# Effective hole mass and band gap of crystals of four elements

The table lists 10 crystals of four elements with their effective hole mass and band gap. Every value comes from my PBE+D3 calculations in GPAW. The atomic positions and cells were taken from a prior PBE relaxation.

\begin{tabular}{lrrr}
\hline
crystal & structure & hole mass (mₑ) & band gap (eV) \\
\hline
Al3Ga2InSb6 & C2 & 0.07 & 0.381 \\
Zn2Cd4Te3Se3 & Cm & 0.16 & 0.467 \\
AlGaTlP3 & Imm2 & 0.16 & 0.737 \\
AlGaIn6P8 & P1 & 0.19 & 0.757 \\
MgZnCdTe3 & P3m1 & 0.23 & 0.903 \\
Zn2Be2SeS3 & P3m1 & 0.41 & 2.029 \\
Ca2Zn2SeS3 & P3m1 & 0.48 & 1.572 \\
Al2Ga3InN6 & P3m1 & 0.70 & 1.068 \\
RbKIBr & P4/mmm & 1.47 & 3.880 \\
Cs2CdAu4S4 & Ibam & 2.46 & 2.094 \\
\hline
\end{tabular}

As far as I can see, band gap and effective hole mass tend to rise together here. Compare Zn2Be2SeS3 with Al2Ga3InN6. The band gap of Zn2Be2SeS3 is 2.029 eV, that of Al2Ga3InN6 1.068 eV, but the effective hole mass of Zn2Be2SeS3, 0.41 mₑ, is smaller than that of Al2Ga3InN6, 0.70 mₑ.